### Surface energy and work function for a set of films that contain yttrium

Shown below are 14 films that contain yttrium with their surface energy and work function. All values were calculated with PBEsol using VASP.

```
crystal,crystal structure,film,surface energy (J/m²),work function (eV)
YAlSi(110),Cmcm,14.8 Å,1.589,4.05
YSi2(11-20),P6/mmm,10.2 Å,0.750,3.85
YPbPS(110),P4/mmm,11.5 Å,0.533,3.40
YSc2In2N5(100),C2/m,18.7 Å,2.287,5.06
YZrPt2(010),Amm2,5.3 Å,1.674,3.82
YNi2B2C(100),I4/mmm,7.0 Å,2.440,4.18
YRu2Si2(100),I4/mmm,8.3 Å,2.473,4.49
LuYInNi2(010),Amm2,3.8 Å,1.463,3.32
YB12(001),Fm-3m,3.7 Å,3.784,5.88
Y5Ru2(001),C2/c,10.7 Å,1.395,3.33
Y2Pd2Pb(100),P4/mbm,3.9 Å,1.349,3.45
YScIn2N4(010),C2/m,5.0 Å,2.246,3.84
YAlGe(010),Cmcm,15.5 Å,1.415,2.59
YSc2InN4(010),C2/m,4.9 Å,2.561,3.92
```

Crystals with a higher surface energy tend to have a larger work function as well. One counterexample is LuYInNi2(010), whose surface energy of 1.463 J/m² is higher than that of YSi2(11-20) (0.750 J/m²), although its work function, 3.32 eV, is smaller than the 3.85 eV of YSi2(11-20). Of the crystals in the table, YB12(001) has the highest surface energy at 3.784 J/m², and YPbPS(110) has the lowest, at 0.533 J/m².